These are calculated values, not measured ones: bulk modulus and elastic constant C33 for 10 crystals of space group R3m that contain sulfur, computed with PET-OMAD-S using UPET.

```
crystal,bulk modulus (GPa),C33 (GPa)
ZnHgS2,65,120.3
Mg2TeS,42,73.6
Zn2Cd3Se2S3,61,105.3
Mg3BeSeS3,58,118.2
Ga4CdBi4S,42,76.3
Ge4SnTe2S3,43,45.1
ScAgSeS,79,96.7
Cd2SeS,55,86.4
Hg2SeS,53,85.4
Zn2SeS,69,125.9
```

There is a tendency for the elastic constant C33 to be higher where the bulk modulus is higher. ScAgSeS and ZnHgS2 go against this: the bulk modulus of ScAgSeS is higher (79 GPa against 65 GPa), yet its elastic constant C33 is lower (96.7 GPa against 120.3 GPa). Of these crystals, 6 contain selenium. Their mean bulk modulus is 62 GPa, while the others have a mean of 48 GPa. For Zn2SeS 69 GPa, Cd2SeS 55 GPa, Hg2SeS 53 GPa, where only one element moves down the group, the bulk modulus goes down each time.